Calculated density, bulk modulus and longitudinal speed of sound of crystals that contain ruthenium

The table lists the density, bulk modulus and longitudinal speed of sound of 15 crystals that contain ruthenium, calculated with PET-MAD-S 1.6 in UPET 0.3.1.

| crystal | structure | density (g/cm³) | bulk modulus (GPa) | longitudinal speed of sound (km/s) |
|---|---|---|---|---|
| Al2RhRu | P4/mmm | 8.084 | 198.45 | 6.6 |
| ZrHfTiRuN4 | P2/m | 9.223 | 247.65 | 6.7 |
| Ir2RuWO8 | Cmm2 | 10.197 | 239.04 | 6.0 |
| Ru3WO8 | P2/m | 7.938 | 222.94 | 6.5 |
| AlRu | P2_13 | 7.677 | 186.16 | 6.2 |
| TiIr4RuW2 | Pmm2 | 18.155 | 258.09 | 4.8 |
| Ru2SiGe | Heusler | 9.679 | 216.64 | 6.2 |
| Al2CoRu | P4/mmm | 7.161 | 202.47 | 7.3 |
| RuWGe2 | Heusler | 12.452 | 195.89 | 4.8 |
| TiTaRu2 | Heusler | 11.727 | 168.56 | 4.9 |
| RuWC | R3m | 14.182 | 323.89 | 5.9 |
| TiCu4Ru | F-43m | 8.973 | 170.85 | 5.6 |
| TaNbRuC | P-6m2 | 11.619 | 242.14 | 5.5 |
| RhRu3 | P-6m2 | 12.437 | 266.88 | 6.0 |
| Ta4Ru3Os | C2 | 15.880 | 210.44 | 4.6 |

TiIr4RuW2 has the highest density in the table, 18.155 g/cm³. Al2CoRu has the lowest density, 7.161 g/cm³. Where the density is higher, the longitudinal speed of sound tends to be lower. Compare ZrHfTiRuN4 and AlRu: ZrHfTiRuN4 has the higher density (9.223 g/cm³, 7.677 g/cm³), but the higher longitudinal speed of sound (6.7 km/s, 6.2 km/s). The tendency fails for RuWC and TiTaRu2 too. With 14.182 g/cm³ against 11.727 g/cm³, the density of RuWC is higher, yet its longitudinal speed of sound, 5.9 km/s, is higher than the 4.9 km/s found for TiTaRu2. Those that contain aluminium, 3 in all, average 7.641 g/cm³ in density. The remaining crystals average 11.872 g/cm³. The density of RuWGe2, 12.452 g/cm³, is close to that of RhRu3, 12.437 g/cm³. The longitudinal speed of sound is not: 4.8 km/s for RuWGe2, 6.0 km/s for RhRu3.